### Band gaps computed for crystals that contain lutetium

For 9 crystals that contain lutetium I have put together the band gaps below. None of these numbers are measured. They come from PBE0 calculations run in Quantum ESPRESSO. The crystal structures themselves had been relaxed beforehand with a different method, PBEsol. I should add that the mean atomic mass was not calculated in the runs. You get it from the formula alone.

| crystal | structure | mean atomic mass (u) | band gap (eV) |
|---|---|---|---|
| LaLuO3 | I4/mcm | 72 | 5.1 |
| LuScO3 | I4/mcm | 54 | 3.6 |
| LuYAl2O6 | P-3m1 | 41 | 6.2 |
| Lu2Hf2O7 | Fd-3m | 74 | 4.9 |
| Lu2Ti2O7 | Fd-3m | 51 | 5.0 |
| LaLuO3 | P3m1 | 72 | 6.5 |
| LaLuAl2O6 | R32 | 46 | 7.5 |
| LuTaO4 | P-4m2 | 70 | 4.9 |
| LuYO3 | I4/mcm | 62 | 4.8 |

I could not find any clear connection between the band gap and the mean atomic mass in these crystals. LaLuAl2O6 has the largest band gap in the table, at 7.5 eV. The smallest band gap belongs to LuScO3, at 3.6 eV.